In the following table you will find 8 crystals of two elements together with their Young's modulus, density of states near the Fermi level and Fermi velocity. All of these numbers were calculated with PW91 in SIESTA.

```
crystal           Young's modulus (GPa)  DOS within 0.2 eV of the Fermi level (states/eV per atom)  mean Fermi velocity (×10⁵ m/s)
LiAg (CsCl type)                     45                                                        0.3                            10.3
ZnAg (CsCl type)                     58                                                        0.2                            14.7
LiHg (CsCl type)                     70                                                        0.3                            12.1
PdSi (NiAs type)                     74                                                        0.4                             8.9
MgAg (CsCl type)                     80                                                        0.3                            13.0
LaS (rock salt)                     104                                                        0.6                             6.9
WN (wurtzite)                       195                                                        0.7                             3.9
AlIr (CsCl type)                    246                                                        0.3                             4.3
```

Of all the crystals here, AlIr has the highest Young's modulus (246 GPa), while LiAg has the lowest (45 GPa). As a tendency, the Young's modulus falls as the Fermi velocity rises in this table. MgAg and LiAg go against this: with 13.0 ×10⁵ m/s against 10.3 ×10⁵ m/s, MgAg has the higher Fermi velocity, while its Young's modulus (80 GPa) is higher than that of LiAg (45 GPa).